## Computed mean nearest-neighbour distance and density of crystals of space group P3m1 that contain germanium

Listed below are 17 crystals of space group P3m1 that contain germanium together with their mean nearest-neighbour distance and density. The values come from MACE-MPA-0 calculations performed in MACE. The mean atomic mass requires no calculation beyond the chemical formula of each crystal.

| crystal | mean nearest-neighbour distance (Å) | mean atomic mass (u) | density (g/cm³) |
|---|---|---|---|
| TiSi2GeO8 | 1.673 | 25.39 | 2.117 |
| Ge3SnO8 | 1.751 | 38.72 | 2.753 |
| Si5Ge | 2.371 | 35.51 | 2.827 |
| SiGe | 2.399 | 50.36 | 3.846 |
| Si4Ge3Sn | 2.433 | 56.12 | 3.994 |
| Si7Ge9 | 2.411 | 53.14 | 4.001 |
| ZnGeAsP | 2.365 | 60.98 | 4.605 |
| Si4Ge7Sn5 | 2.508 | 75.89 | 4.850 |
| SrGaGeH | 2.137 | 57.75 | 4.999 |
| Zn3GeO4 | 2.011 | 41.60 | 5.104 |
| Ti2GeSnC2 | 2.107 | 51.85 | 5.151 |
| Si5Ge5Pb2 | 2.466 | 76.50 | 5.173 |
| Zn5GeO6 | 2.007 | 41.29 | 5.221 |
| Ge7Sn | 2.501 | 78.39 | 5.233 |
| Ge3Sn2Pb3 | 2.731 | 134.61 | 6.725 |
| Ni2Pd5Si2Ge2 | 2.453 | 77.36 | 8.534 |
| MnFe2PtGe2 | 2.470 | 84.49 | 10.296 |

A larger mean nearest-neighbour distance usually goes with a higher mean atomic mass in this table. The trend does not hold for Si5Ge and Zn3GeO4. Although the mean nearest-neighbour distance of Si5Ge is larger (2.371 Å compared with 2.011 Å), its mean atomic mass of 35.51 u is lower than the 41.60 u of Zn3GeO4. The mean nearest-neighbour distance is largest for Ge3Sn2Pb3 and smallest for TiSi2GeO8, with values of 2.731 Å and 1.673 Å respectively.